Calculations with r2SCAN+D4 in the unnamed plane-wave code were carried out for 7 crystals that contain hydrogen, and the resulting mean nearest-neighbour distance and minimum optical phonon frequency are tabulated below. The column of mean atomic masses was derived from the formulas, not from the calculations.

<table>
<tr><th>crystal</th><th>mean nearest-neighbour distance (Å)</th><th>mean atomic mass (u)</th><th>min. optical phonon at Γ (cm⁻¹)</th></tr>
<tr><td>HgH4C3I2N (P-1)</td><td>1.5586</td><td>46.22</td><td>15.3</td></tr>
<tr><td>LiH2N (I-4)</td><td>1.2814</td><td>5.74</td><td>120.1</td></tr>
<tr><td>TeH3C4 (P2_1/c)</td><td>1.2415</td><td>22.33</td><td>29.4</td></tr>
<tr><td>Li4HN (I4_1/a)</td><td>1.9323</td><td>7.13</td><td>170.4</td></tr>
<tr><td>Li4PH (I4_1/a)</td><td>1.9888</td><td>9.96</td><td>114.3</td></tr>
<tr><td>HgH4C3NF2 (P-1)</td><td>1.4298</td><td>26.61</td><td>40.9</td></tr>
<tr><td>Li4AsH (I4_1/a)</td><td>1.9905</td><td>17.28</td><td>90.3</td></tr>
</table>

On the whole, a higher minimum optical phonon frequency is accompanied by a lower mean atomic mass, though some exceptions occur. An exception to this is found in Li4HN and LiH2N. The minimum optical phonon frequency of Li4HN is higher (170.4 cm⁻¹ against 120.1 cm⁻¹), yet its mean atomic mass is higher, at 7.13 u compared with 5.74 u. The table may be divided into the 3 crystals that contain carbon and the others. The mean minimum optical phonon frequency is 28.5 cm⁻¹ in the first group and 123.8 cm⁻¹ in the second. Of the crystals listed, Li4HN has the highest minimum optical phonon frequency (170.4 cm⁻¹), while HgH4C3I2N has the lowest minimum optical phonon frequency (15.3 cm⁻¹).